The density, volume per atom, minimum optical phonon frequency and maximum zone-centre phonon frequency without LO shift of 17 crystals of four elements are given in the table below. None of these values is measured: each was calculated with PET-OMat-S in UPET.

\begin{tabular}{lrrrr}
\hline
crystal & density (g/cm³) & volume per atom (Å³) & min. optical phonon at Γ (cm⁻¹) & max. phonon at Γ, no LO shift (cm⁻¹) \\
\hline
V2IrRuO6 (R3) & 7.620 & 10.70 & 173 & 593 \\
Li2ZrWO6 (R3) & 5.754 & 11.11 & 156 & 853 \\
MnFe2CoNi8 (P4mm) & 8.672 & 11.09 & 112 & 284 \\
TaNbAl2O8 (Cm) & 5.191 & 12.15 & 106 & 919 \\
B4SbAsP2 (R3m) & 4.506 & 13.91 & 94 & 771 \\
Sr2GaAsN4 (P4mm) & 5.360 & 14.56 & 92 & 767 \\
ScAl2InN4 (P3m1) & 4.331 & 12.93 & 89 & 774 \\
SmCoPF (P4/nmm) & 7.414 & 14.52 & 87 & 374 \\
SrHfZn6Ge3 (P-6) & 7.167 & 18.46 & 69 & 211 \\
HgSiPN (P3m1) & 6.421 & 17.69 & 64 & 921 \\
Cs4CuRhC4 (P-3m1) & 4.231 & 29.29 & 36 & 1748 \\
La2VAlO6 (P4/mmm) & 6.381 & 11.76 & 35 & 702 \\
GaAg3Pd3Sb (R3m) & 9.990 & 17.34 & 33 & 174 \\
AlIn7Sb2As6 (Pm) & 5.189 & 30.48 & 29 & 314 \\
LaAgSO (P3m1) & 5.486 & 22.31 & 15 & 268 \\
In3Pt3BC (Amm2) & 9.135 & 21.64 & -26 & 673 \\
GaIn3Te2Se2 (F222) & 5.636 & 30.47 & -50 & 205 \\
\hline
\end{tabular}

The data suggest that the volume per atom tends to decrease as the minimum optical phonon frequency increases, even if not every crystal follows this. Sr2GaAsN4 and La2VAlO6 are a case where the tendency fails, since Sr2GaAsN4 has the higher minimum optical phonon frequency (92 cm⁻¹ compared with 35 cm⁻¹) but a volume per atom that is larger (14.56 Å³ compared with 11.76 Å³).

Looking at the volume per atom, the two ends of the range are AlIn7Sb2As6 at 30.48 Å³ and V2IrRuO6 at 10.70 Å³. For the 4 crystals that contain indium, the average volume per atom comes to 23.88 Å³, against 15.76 Å³ for the remaining crystals.

Following the usual convention, imaginary phonon frequencies are given in the table as negative numbers. A structure with such a frequency is not stable in this form.